## Crystals of four elements compared by effective electron mass and minimum direct gap

What follows is a table of 12 crystals of four elements. For each, the effective electron mass and minimum direct gap come from calculations with r2SCAN, carried out in the unnamed code.

| crystal | structure | electron mass (mₑ) | minimum direct gap (eV) |
|---|---|---|---|
| GaIn2AsP2 | Cc | 0.067 | 0.969 |
| AlGa4P4N | R3m | 0.173 | 0.602 |
| SrLi2SnS4 | I-42m | 0.674 | 2.980 |
| Lu2CdSiO6 | R-3 | 0.402 | 4.340 |
| TaAg2AsO6 | R-3 | 0.457 | 2.272 |
| AlGaCdSe4 | I-4 | 0.186 | 2.391 |
| Mg2Zn2CdTe5 | I-4m2 | 0.151 | 1.889 |
| Sr2ZnAsP | Cmc2_1 | 0.184 | 0.907 |
| Cd2Sn2AsP3 | C2 | 0.052 | 0.565 |
| Y2CdSiO6 | R-3 | 0.475 | 4.713 |
| ZnAlTlO4 | R3m | 0.255 | 1.379 |
| AgHgAsS3 | Cc | 0.638 | 1.574 |

Of all the crystals in the table, SrLi2SnS4 has the largest effective electron mass, at 0.674 mₑ, and Cd2Sn2AsP3 has the smallest, at 0.052 mₑ. As a rule of thumb, the minimum direct gap follows the effective electron mass here. A crystal whose effective electron mass is larger mostly has a minimum direct gap that is larger.

The tendency does not hold everywhere. Compared with Lu2CdSiO6, AgHgAsS3 has a larger effective electron mass (0.638 mₑ against 0.402 mₑ) but a smaller minimum direct gap (1.574 eV against 4.340 eV). Of the crystals in the table, 4 contain phosphorus. Their mean effective electron mass is 0.119 mₑ, against 0.405 mₑ for the others.